## Crystals of space group Pm: calculated formation energies

For 9 crystals of space group Pm I computed formation energies at the PBEsol level in GPAW. The table gives the values. I derived the mean atomic mass from each formula. It is not a calculated result.

```
crystal     mean atomic mass (u)  formation energy (eV/atom)
TaSi5Ge3C3                 47.94                        0.28
Zr4HfTiN6                  56.27                       −1.92
NiCu4Ag                    70.12                        0.08
NiPd2PtSi4                 72.37                       −0.62
Cu5AgSn2                   82.88                        0.00
GaInAs2                    83.60                       −0.23
Ta4Nb3MoC6                 83.61                       −0.59
In4Sb2AsP                 101.09                       −0.13
Sr6CaLa7                  109.87                        0.12
```

The largest value of formation energy in this set, 0.28 eV/atom, is that of TaSi5Ge3C3. The smallest, −1.92 eV/atom, is that of Zr4HfTiN6. Comparing the formation energy with the mean atomic mass, I find no consistent pattern. The results do not establish that all of these crystals can be made. Some of them are only known on paper.